The table lists the elastic constant C13 and mean nearest-neighbour distance of 18 crystals of space group R3m. All values were calculated with PET-OMAD-S+D3(BJ) in UPET 0.3.1.

| crystal | C13 (GPa) | mean nearest-neighbour distance (Å) |
|---|---|---|
| Zn7Se3S4 | 45.7 | 2.3255 |
| BiSb3S6 | 33.8 | 2.6917 |
| Al5AsP4 | 47.5 | 2.3555 |
| Y2Al2Ga3N7 | 81.6 | 2.1424 |
| Y2Al2In3N7 | 100.9 | 2.2438 |
| In7Sb2As5 | 34.9 | 2.6399 |
| Mg5TeS4 | 37.8 | 2.4492 |
| ScBi2SbS6 | 28.6 | 2.6509 |
| YSc2In2N5 | 98.0 | 2.2702 |
| Ga3In2P5 | 44.4 | 2.3807 |
| Si4GeC5 | 60.2 | 1.8846 |
| Al4InP5 | 48.5 | 2.3605 |
| BiSbSe3 | 39.3 | 2.8324 |
| Sc2GaIn2N5 | 112.3 | 2.2094 |
| BiSbTe2S | 37.9 | 2.9245 |
| BiSb3Te2Se4 | 40.8 | 2.8963 |
| Al4Ga3As6N | 44.0 | 2.3167 |
| Al7Sb2As5 | 37.5 | 2.4679 |

The elastic constant C13 mostly runs against the mean nearest-neighbour distance. A larger mean nearest-neighbour distance usually comes with a lower elastic constant C13. Not every crystal fits. BiSbTe2S has the larger mean nearest-neighbour distance (2.9245 Å, against 2.6509 Å for ScBi2SbS6) but the higher elastic constant C13 (37.9 GPa, against 28.6 GPa).